Listed here are 9 crystals with the Heusler structure that contain nickel, each with its density, elastic constant C12 and Debye temperature as calculated in Quantum ESPRESSO 7.5 at the PBEsol level.

| crystal | density (g/cm³) | C12 (GPa) | elastic Debye temperature (K) |
|---|---|---|---|
| TaInNi2 | 12.12 | 178 | 309.45 |
| Al2NiRu | 7.13 | 156 | 516.60 |
| HfNi2Sn | 11.56 | 152 | 296.06 |
| LiNi2Si | 6.16 | 148 | 511.77 |
| HfAlNi2 | 9.82 | 144 | 320.27 |
| ZrInNi2 | 8.90 | 130 | 350.99 |
| ScGaNi2 | 7.30 | 127 | 387.54 |
| MgNi2Sn | 7.66 | 113 | 363.08 |
| ScInNi2 | 7.80 | 111 | 371.14 |

Sorting the table by Debye temperature shows the density mostly falling, so crystals with a higher Debye temperature usually have a lower density. One exception to this is TaInNi2, which has a higher Debye temperature than HfNi2Sn (309.45 K against 296.06 K), yet its density of 12.12 g/cm³ is higher than the 11.56 g/cm³ of HfNi2Sn. The density ranges from 6.16 g/cm³ for LiNi2Si up to 12.12 g/cm³ for TaInNi2.